## Calculated degree of spin polarisation near the Fermi level, maximum atomic spin moment and density of states near the Fermi level of crystals of space group Imm2

Using VASP at the PBEsol level, the degree of spin polarisation near the Fermi level, maximum atomic spin moment and density of states near the Fermi level were computed for 9 crystals of space group Imm2, and the table below reports them.

```
crystal,degree of spin polarisation (%),max. spin moment of an atom (μB),DOS within 0.2 eV of the Fermi level (states/eV per atom)
LaSmCu2Rh2,72.67,5.406,1.92
CoNi2Pt2,63.53,1.857,1.30
LaSmNi2Rh2,73.90,5.377,2.14
Co3Ag,63.16,1.695,0.89
Fe3CoB4,52.54,1.483,0.62
Zn3Cu2O5,26.13,0.354,0.56
NiPt,46.04,0.769,1.59
NbVO4,75.24,1.531,0.25
CdCu2SnO4,16.02,0.411,0.37
```

As a broad tendency, the crystals with a larger maximum atomic spin moment are also the ones with a higher density of states near the Fermi level, though not in every case. Not every pair fits the tendency. The maximum atomic spin moment of Co3Ag (1.695 μB) is larger than that of NiPt (0.769 μB), but the density of states near the Fermi level of Co3Ag, 0.89 states/eV per atom, is lower than the 1.59 states/eV per atom found for NiPt. The tendency is broken by NbVO4 and Zn3Cu2O5 as well, since NbVO4 has the larger maximum atomic spin moment (1.531 μB against 0.354 μB) while its density of states near the Fermi level, 0.25 states/eV per atom, is lower than the 0.56 states/eV per atom of Zn3Cu2O5. For the 3 entries that contain oxygen, the density of states near the Fermi level averages 0.39 states/eV per atom, compared with 1.41 states/eV per atom for all other entries.